### Defect formation energy and density of states near the Fermi level for a set of oxygen interstitials

The following table gives calculated values of defect formation energy and density of states near the Fermi level for 14 oxygen interstitials. All values were obtained with PBEsol in the unnamed code.

| crystal | crystal structure | defect | defect formation energy (eV) | DOS within 0.4 eV of the Fermi level (states/eV per atom) |
|---|---|---|---|---|
| Zr2Hf3N5 | R-3m | O interstitial, cell of 41 atoms | -0.2 | 0.282 |
| PtSn4 | Ccce | O interstitial, cell of 31 atoms | -1.6 | 0.335 |
| TaB | rock salt | O interstitial, cell of 33 atoms | 1.3 | 0.207 |
| Ga5Sb4As | R3m | O interstitial, cell of 31 atoms | -1.6 | 0.029 |
| ScPd6Sb | P4/mmm | O interstitial, cell of 33 atoms | 0.4 | 0.436 |
| Zr6Co4Si5Ge | Cm | O interstitial, cell of 49 atoms | -4.2 | 0.702 |
| KFeF3 | I4/mcm | O interstitial, cell of 31 atoms | -1.6 | 0.498 |
| RuO2 | rutile | O interstitial, cell of 25 atoms | 4.6 | 0.625 |
| MnO2 | P4_2/mnm | O interstitial, cell of 25 atoms | 7.7 | 0.327 |
| Si3C | Pm | O interstitial, cell of 25 atoms | -3.3 | 0.167 |
| Ti6NO2 | P-31m | O interstitial, cell of 28 atoms | -4.9 | 0.618 |
| HfTaNbC3 | I4mm | O interstitial, cell of 31 atoms | 1.5 | 0.280 |
| Nb4WCN4 | P3m1 | O interstitial, cell of 41 atoms | 2.2 | 0.232 |
| Pd2PtIrSi4 | Pm | O interstitial, cell of 33 atoms | -1.0 | 0.205 |

Comparing the defect formation energy with the density of states near the Fermi level across the table reveals no consistent pattern. The mean density of states near the Fermi level is 0.523 states/eV per atom among the 3 crystals that contain oxygen and 0.307 states/eV per atom among those that do not. At the extremes of the table are the O interstitial in Zr6Co4Si5Ge, whose density of states near the Fermi level of 0.702 states/eV per atom is the highest density of states near the Fermi level listed, and the O interstitial in Ga5Sb4As, whose density of states near the Fermi level of 0.029 states/eV per atom is the lowest density of states near the Fermi level.

All defects are taken to be neutral. Their energies are given for atoms exchanged with the pure elements.